The table below lists the mean nearest-neighbour distance, shear modulus and refractive index of 9 crystals of space group Pm-3m, all calculated with PBEsol in VASP.

```
crystal,mean nearest-neighbour distance (Å),shear modulus (GPa),long-wavelength refractive index
Cs3KI4,3.77,4.71,1.70
Li8Se3O,2.30,8.30,2.07
Cs3KH4,3.07,7.95,1.79
Cs4ClF3,3.15,8.95,1.55
Hg3PbF8,2.43,15.92,2.00
Rb3AgBr4,3.28,7.71,1.84
Li4H3I,2.49,19.41,2.05
Rb4I3F,3.55,5.98,1.62
Cs3NaI4,3.73,4.74,1.72
```

The shear modulus ranges from 4.71 GPa for Cs3KI4 up to 19.41 GPa for Li4H3I. On the whole, the mean nearest-neighbour distance and the shear modulus move in opposite directions: a larger mean nearest-neighbour distance tends to come with a lower shear modulus. The trend breaks for Li4H3I and Li8Se3O. Li4H3I has a mean nearest-neighbour distance of 2.49 Å and Li8Se3O one of 2.30 Å, yet the shear modulus is 19.41 GPa for Li4H3I and 8.30 GPa for Li8Se3O, so higher for Li4H3I.